Below you will find maximum gap near the Fermi level and distance to the site's neighbours of 10 iodine-doped crystals. The numbers come from r2SCAN calculations run in the unnamed plane-wave code.

| crystal | crystal structure | defect | max. gap near the Fermi level (eV) | mean distance to neighbours (Å) |
|---|---|---|---|---|
| K2BrClO6 | R3m | I-doped, cell of 40 atoms | 4.11 | 1.81 |
| Ag3SeNO3 | R3c | I-doped, cell of 32 atoms | 1.02 | 1.93 |
| Ga2TeS2 | I4_1md | I-doped, cell of 30 atoms | 1.97 | 2.67 |
| Rb2MnCl6 | Fm-3m | I-doped, cell of 36 atoms | 0.76 | 2.67 |
| GeSe2 | I-42d | I-doped, cell of 48 atoms | 1.19 | 2.70 |
| Zn5Be2Se3S4 | R3m | I-doped, cell of 42 atoms | 2.07 | 2.79 |
| Mg4ZnHgSe2S4 | Cm | I-doped, cell of 24 atoms | 1.46 | 2.91 |
| Mg2Cd3Se5 | I-4m2 | I-doped, cell of 50 atoms | 1.78 | 3.03 |
| CaLa2S4 | I-42d | I-doped, cell of 28 atoms | 2.47 | 3.28 |
| Sb4Te4SeS | P1 | I-doped, cell of 30 atoms | 0.76 | 3.32 |

Of all the crystals listed, I-doped Sb4Te4SeS has the largest distance to the site's neighbours (3.32 Å) and I-doped K2BrClO6 the smallest (1.81 Å). We could not find any clear link between maximum gap near the Fermi level and distance to the site's neighbours in these results. For distance to the site's neighbours, the mean is 2.99 Å across the 5 crystals that contain sulfur and 2.43 Å across the others.